Calculated values of formation energy, mean nearest-neighbour distance, maximum zone-centre phonon frequency without LO shift and minimum optical phonon frequency are given below for 14 crystals that contain molybdenum. All were obtained with PET-OMAD-S using UPET 0.3.1.

```
crystal     structure  formation energy (eV/atom)  mean nearest-neighbour distance (Å)  max. phonon at Γ, no LO shift (cm⁻¹)  min. optical phonon at Γ (cm⁻¹)
NbIr6Mo         P-6m2                       -0.49                                2.705                                   242                           100.17
Ti3Mo3Si5          Cm                       -0.38                                2.436                                   584                            66.70
HfMoAs2          Imm2                       -0.66                                2.584                                   270                           115.66
TaNbMo4P6          Cm                       -0.85                                2.450                                   409                           140.57
WMoSi4             P2                       -0.48                                2.554                                   425                           119.79
W2MoSi6          Fmmm                       -0.50                                2.592                                   422                           140.03
HfMo5N6          C2/m                       -0.77                                2.154                                   618                           119.12
W3Mo2Si10        C2/m                       -0.51                                2.592                                   427                            91.52
WMoC            I-4m2                       -0.05                                2.065                                   742                           108.81
ReMo             P3m1                        0.21                                2.727                                   233                            42.88
AlMoN2           P3m1                       -0.79                                1.898                                   768                           178.16
Hf2NbMoSi4       Pmmm                       -0.36                                2.583                                   372                          -100.15
TiMo3C4          C2/m                       -0.23                                2.138                                   719                           -85.45
W4Mo             R-3m                        0.00                                2.726                                   231                           154.76
```

Where the mean nearest-neighbour distance is larger, the maximum zone-centre phonon frequency without LO shift is, as a rule, lower. This tendency is not followed by W3Mo2Si10 and TaNbMo4P6. Although W3Mo2Si10 has the larger mean nearest-neighbour distance (2.592 Å against 2.450 Å), its maximum zone-centre phonon frequency without LO shift is higher (427 cm⁻¹ against 409 cm⁻¹). Of all entries, the mean nearest-neighbour distance is largest for ReMo (2.727 Å) and smallest for AlMoN2 (1.898 Å). Negative numbers in the phonon frequency table are to be understood as imaginary frequencies, which mark the structure as unstable in this form.